# The work function and surface energy of films with (0001) faces

The table below lists the work function and surface energy of 11 films with (0001) faces, all calculated with PBE in VASP.

| crystal | crystal structure | film | work function (eV) | surface energy (J/m²) |
|---|---|---|---|---|
| Ir(0001) | hcp | 6.7 Å | 5.7 | 2.188 |
| NiRe3(0001) | P6_3/mmc | 6.6 Å | 5.3 | 2.933 |
| Rh3Mo(0001) | P6_3/mmc | 6.6 Å | 5.1 | 2.346 |
| Re(0001) | P6_3/mmc | 6.7 Å | 5.0 | 2.869 |
| Ni3Sn(0001) | P6_3/mmc | 6.4 Å | 4.7 | 1.376 |
| Te(0001) | P3_121 | 8.0 Å | 4.6 | 0.534 |
| TaSi2(0001) | P6_422 | 4.4 Å | 4.3 | 2.147 |
| VSi2(0001) | P6_222 | 12.7 Å | 4.2 | 2.157 |
| LiAg2(0001) | P-3m1 | 20.4 Å | 4.0 | 0.554 |
| In3Cd(0001) | P6_3/mmc | 10.8 Å | 3.8 | 0.287 |
| Gd(0001) | hcp | 5.8 Å | 3.4 | 0.828 |

There is a tendency, rather than a strict rule, for a higher surface energy to accompany a larger work function. The trend does not hold for Re(0001) and Ir(0001). Although the surface energy of Re(0001) is higher (2.869 J/m² against 2.188 J/m²), its work function of 5.0 eV is smaller than the 5.7 eV of Ir(0001). The work function ranges from 3.4 eV for Gd(0001) up to 5.7 eV for Ir(0001).